Using the unnamed code at the r2SCAN level, we obtain the transverse speed of sound, static permittivity and electronic permittivity of 10 crystals that contain aluminium, listed in the table. Whether each crystal can be made lies outside what these calculations show, and some exist only on paper.

```
crystal      structure  transverse speed of sound (km/s)  static relative permittivity  electronic relative permittivity
ScAl2InN4         P3m1                             3.937                          10.5                              5.34
Al2GaN3           P3m1                             5.423                           8.7                              4.56
Al5InAs6          Pmm2                             3.203                          10.9                              8.72
Sc4AlInN6         C2/m                             5.383                          43.1                              8.14
Al3As2P          I-4m2                             3.789                          10.0                              7.90
AlN           wurtzite                             6.371                           8.2                              4.20
YScAlN3           P3m1                             4.944                          38.8                              8.06
Al2Ga4As3P3         P1                             3.489                          11.4                              9.36
AlBO3             R-3c                             6.521                           8.2                              3.04
ZnAl2Se4           I-4                             2.537                           8.3                              5.64
```

Among the crystals, AlBO3 reaches the highest transverse speed of sound with 6.521 km/s, while ZnAl2Se4 shows the lowest transverse speed of sound with 2.537 km/s. Sorting by electronic permittivity, we find that the transverse speed of sound mostly falls as the electronic permittivity rises. Sc4AlInN6 departs from this tendency. Its electronic permittivity is higher than that of ZnAl2Se4 (8.14 against 5.64), but its transverse speed of sound is higher (5.383 km/s against 2.537 km/s). The 3 crystals that contain arsenic have a mean transverse speed of sound of 3.494 km/s, and the others have one of 5.017 km/s.